This table gathers the density of states near the Fermi level and work function of 7 films with (101) faces, all computed at the r2SCAN+SOC level with the unnamed plane-wave code. The atomic positions and cell shapes come from a prior relaxation at the r2SCAN level.

```
crystal,crystal structure,film,DOS within 0.2 eV of the Fermi level (states/eV per atom),work function (eV)
Al3CuRu2(101),P4/mmm,11.4 Å,0.4,3.90
Ta3WMo2(101),P4/mmm,9.1 Å,0.8,3.82
Zr2TaGe2(101),P4/mbm,9.9 Å,0.6,3.78
Nb8Au(101),I4/mmm,6.4 Å,1.0,3.70
Sc3AuRu2(101),P4/mmm,12.3 Å,0.5,3.33
Ti2Pd(101),I4/mmm,14.7 Å,0.9,3.24
Th2Al(101),I4/mcm,6.7 Å,1.3,3.17
```

Of all the entries, Th2Al(101) shows the highest density of states near the Fermi level and Al3CuRu2(101) the lowest: 1.3 states/eV per atom against 0.4 states/eV per atom. Crystals with a higher density of states near the Fermi level tend, on the whole, to have a smaller work function. One departure from the rule concerns Ta3WMo2(101) and Sc3AuRu2(101). Although Ta3WMo2(101) has the higher density of states near the Fermi level (0.8 states/eV per atom, compared with 0.5 states/eV per atom), its work function of 3.82 eV is larger than the 3.33 eV of Sc3AuRu2(101).